Listed here are the density of states near the Fermi level and work function of 17 films with (010) faces. All values were obtained from rev-vdW-DF2 calculations run in CP2K. The crystal structures had been relaxed beforehand with PBEsol, a different method from the one used here.

| crystal | crystal structure | film | DOS within 0.2 eV of the Fermi level (states/eV per atom) | work function (eV) |
|---|---|---|---|---|
| NbTe2(010) | C2/m | 5.4 Å | 0.70 | 5.3 |
| PtTeSe(010) | Cm | 5.9 Å | 0.44 | 5.2 |
| PdPtSi2(010) | P2_1/m | 3.6 Å | 0.62 | 5.0 |
| WMo2(010) | Fmmm | 6.7 Å | 0.90 | 5.0 |
| Si4GeC(010) | Imm2 | 7.2 Å | 0.22 | 4.9 |
| Ta2Mo2AsP3(010) | Cm | 8.3 Å | 0.60 | 4.9 |
| PdSi(010) | Pnma | 6.9 Å | 0.38 | 4.8 |
| Ta3CN2(010) | Amm2 | 9.1 Å | 0.47 | 4.7 |
| NbWSi2Ge2(010) | Cm | 9.8 Å | 0.51 | 4.7 |
| CuAg2Sn(010) | P2_1/m | 4.6 Å | 0.52 | 4.5 |
| Ge5C3(010) | Cm | 8.4 Å | 0.17 | 4.5 |
| TiSiGe(010) | Fdd2 | 4.3 Å | 0.75 | 4.4 |
| TaNb2C3(010) | Immm | 8.9 Å | 0.37 | 4.0 |
| HfTiN(010) | Cmmm | 3.7 Å | 0.98 | 3.9 |
| HfTaNbC3(010) | Imm2 | 9.0 Å | 0.22 | 3.8 |
| Hf2W2N5(010) | C2/m | 4.3 Å | 0.37 | 3.2 |
| Ca2In(010) | Pnma | 5.3 Å | 0.78 | 2.9 |

Of all entries, HfTiN(010) has the highest density of states near the Fermi level, at 0.98 states/eV per atom, while Ge5C3(010) has the lowest density of states near the Fermi level, at 0.17 states/eV per atom. The values of density of states near the Fermi level show no clear dependence on work function here. Of the crystals listed, 5 contain carbon. Their mean density of states near the Fermi level is 0.29 states/eV per atom, against 0.63 states/eV per atom for the remainder.